### Transverse speed of sound, Poisson's ratio, bulk modulus and estimated Vickers hardness across a set of crystals that contain nitrogen

For 16 crystals that contain nitrogen, we collect here the transverse speed of sound, Poisson's ratio, bulk modulus and estimated Vickers hardness as calculated with PET-OMAD-S using UPET.

```
crystal             transverse speed of sound (km/s)  Poisson's ratio  bulk modulus (GPa)  estimated Vickers hardness (GPa)
AlBN2 (R3m)                                     6.68            0.251               249.0                                22
Al3PN2 (I-4m2)                                  4.82            0.295               143.7                                10
Al2Ga2PN3 (Pm)                                  3.84            0.308               143.2                                10
InAlN2 (I-42d)                                  3.65            0.303               162.5                                11
AlN (wurtzite)                                  6.00            0.248               193.0                                18
Ga5BP2N4 (P3m1)                                 3.90            0.270               146.2                                12
AlGaInN3 (P3m1)                                 3.72            0.294               164.4                                12
AlIn6N7 (I-4m2)                                 2.90            0.324               138.9                                 8
Sn3N4 (P6_3)                                    2.45            0.355               109.7                                 5
Al6As2PN3 (P31m)                                3.31            0.343               106.4                                 6
Al2Ga4P3N3 (P3m1)                               3.59            0.289               112.8                                 8
AlGaIn4N6 (Cm)                                  3.25            0.303               146.8                                10
AlGa2AsPN (C222_1)                              3.55            0.251                97.9                                 9
GaIn2AsN2 (Imm2)                                2.50            0.327               101.3                                 6
Al2Ga3BN6 (P3m1)                                3.89            0.338               202.4                                11
Ga3InN4 (P-43m)                                 3.60            0.286               165.4                                12
```

In this set the estimated Vickers hardness and the Poisson's ratio pull in opposite directions: where the estimated Vickers hardness is higher, the Poisson's ratio is mostly lower. Not every crystal follows this pattern. Compare Al2Ga3BN6 and Al2Ga4P3N3, whose estimated Vickers hardness values are 11 GPa and 8 GPa, respectively. Although the estimated Vickers hardness of Al2Ga3BN6 is higher, its Poisson's ratio (0.338) is higher than that of Al2Ga4P3N3 (0.289). Among these crystals, Sn3N4 has the highest Poisson's ratio at 0.355, while AlN has the lowest at 0.248. Calculations of this kind do not tell us whether all of these crystals can actually be made, and some of them exist only on paper.